The table below lists the minimum direct gap and formation energy of 9 crystals that contain sodium, as calculated with rSCAN in GPAW.

\begin{tabular}{lrrr}
\hline
crystal & structure & minimum direct gap (eV) & formation energy (eV/atom) \\
\hline
NaLi7O4 & P-43m & 5.2 & -1.82 \\
NaBr & rock salt & 4.9 & -1.89 \\
Na3SbS4 & I-43m & 2.4 & -0.95 \\
NaLiS & half-Heusler & 3.7 & -1.32 \\
NaH & rock salt & 5.2 & -0.28 \\
NaAgBrCl & R3m & 2.9 & -1.27 \\
NaCl & rock salt & 5.9 & -2.08 \\
Na2GeS3 & Cmc2\_1 & 3.0 & -0.99 \\
NaScF4 & R-3m & 6.9 & -3.83 \\
\hline
\end{tabular}

As a rule, those crystals whose formation energy is higher have a minimum direct gap that is smaller. Not every crystal fits. NaH has a higher formation energy than NaAgBrCl (-0.28 eV/atom against -1.27 eV/atom), but a larger minimum direct gap (5.2 eV against 2.9 eV). The extremes of the formation energy in this set are NaH, at -0.28 eV/atom, and NaScF4, at -3.83 eV/atom, the former being the highest and the latter the lowest.